## Ionisation energy and electron affinity of films that contain tellurium

For 12 films that contain tellurium, the ionisation energy and electron affinity were calculated with r2SCAN in VASP and are given in the table. The calculations were based on structures previously relaxed with PBEsol.

```
crystal          crystal structure    film  ionisation energy (eV)  electron affinity (eV)
MnTe(11-20)               wurtzite   4.4 Å                    5.10                     3.8
Nb2Te3(010)                   C2/m   5.5 Å                    4.61                     4.6
InTe(101)                   I4/mcm   8.1 Å                    4.31                     4.0
CdPb3Te4(100)                 C2/m  14.6 Å                    4.28                     3.2
Pb3TeSe2(010)               P2_1/m   4.4 Å                    4.94                     3.3
HfTeO(11-20)                  P3m1   5.3 Å                    5.48                     4.2
TlBiTeSe(11-20)                R3m   4.4 Å                    4.92                     3.5
Ge3TeSeS(010)                   Cm   9.9 Å                    4.83                     4.1
MgCdTeS(11-20)                 R3m   4.3 Å                    6.26                     3.2
HfPt2TeSe5(010)                 Cm   7.5 Å                    5.44                     5.3
Sm2TeO2(101)                I4/mmm   3.8 Å                    3.68                     3.6
GeTe(11-20)                    R3m   8.3 Å                    4.69                     4.0
```

The electron affinity and the ionisation energy do not appear to be related in any clear way here.